### Crystals of space group P4mm, calculated net spin moments per atom

The table lists net spin moments per atom for 9 crystals of space group P4mm, calculated with PBEsol in FLEUR MaX-R8.1. The mean atomic mass column comes from the formula alone.

```
crystal	mean atomic mass (u)	net moment per atom (μB)
CoAu2Sn	143	0.3
Ni3PdPt4	133	0.4
Fe2CoPt	91	1.9
MnInCdCu	86	0.8
MnCoNi9Pt	70	0.9
Fe2CoPd	69	1.9
Fe2CoNi	57	1.9
Mn2Fe2CoNi	57	1.8
Fe4AsP	55	0.0
```

Although MnCoNi9Pt and Fe2CoPd have almost equal mean atomic mass (70 u, 69 u), the net spin moment per atom is 0.9 μB for MnCoNi9Pt and 1.9 μB for Fe2CoPd. Here the mean atomic mass says little about the net spin moment per atom. The 6 crystals that contain cobalt have a mean net spin moment per atom of 1.4 μB, the others one of 0.4 μB. The calculations leave open whether every crystal here can be made. Some exist only on paper.